Crystals of three elements: volume per atom and density of states near the Fermi level

For 15 crystals of three elements, the volume per atom and density of states near the Fermi level were calculated with LDA in SIESTA. The results are listed in the table below.

```
crystal	volume per atom (Å³)	DOS within 0.2 eV of the Fermi level (states/eV per atom)
Fe4Co3Ni (Im-3m)	10.66	1.16
WSbI (P-6m2)	23.13	0.90
Al4Ni2Mo3 (C222)	13.65	0.77
SnTeSe (P6_3mc)	27.36	0.59
NiCu2Ag (I-4m2)	12.00	0.46
ZrTa3Si4 (Pmm2)	15.70	0.43
Al3Co2Ru (P4/mmm)	11.65	0.43
Al4CoRh (P4/mmm)	15.25	0.42
TaWO4 (Cmmm)	11.04	0.42
Li2InAg (F-43m)	16.38	0.31
Zr5CN4 (I4/m)	11.84	0.29
CdGeN2 (R-3m)	15.50	0.17
TaBiSe4 (P2/m)	24.29	0.17
MgCuSb (half-Heusler)	19.21	0.14
Si4GeC3 (Pmm2)	13.34	0.12
```

- Knowing the volume per atom of a crystal in this table does not allow a useful estimate of its density of states near the Fermi level.
- Among the 3 crystals that contain nickel, the volume per atom averages 12.10 Å³, and among the others it averages 17.06 Å³.
- Of the crystals listed, SnTeSe has the largest volume per atom, 27.36 Å³, and Fe4Co3Ni has the smallest, 10.66 Å³.